This table holds density of states near the Fermi level, volume per atom and density of 7 crystals of space group Amm2, each computed with r2SCAN using GPAW.

| crystal | DOS within 0.2 eV of the Fermi level (states/eV per atom) | volume per atom (Å³) | density (g/cm³) |
|---|---|---|---|
| GeSn | 0.360 | 23.095 | 6.9 |
| LiAg3Pd2H4 | 0.110 | 11.265 | 8.1 |
| CuAuPd4Sn2 | 0.407 | 16.302 | 11.8 |
| TiAl3CuPt | 0.426 | 14.536 | 7.4 |
| TaNb2WP4 | 0.305 | 15.550 | 9.0 |
| Ta3Nb3Ga4 | 0.344 | 16.677 | 11.0 |
| CuAg4AuSn2 | 0.262 | 18.248 | 10.6 |

Of all entries, TiAl3CuPt has the highest density of states near the Fermi level at 0.426 states/eV per atom, while LiAg3Pd2H4 has the lowest at 0.110 states/eV per atom. The density of states near the Fermi level and the volume per atom show no clear relation in this table.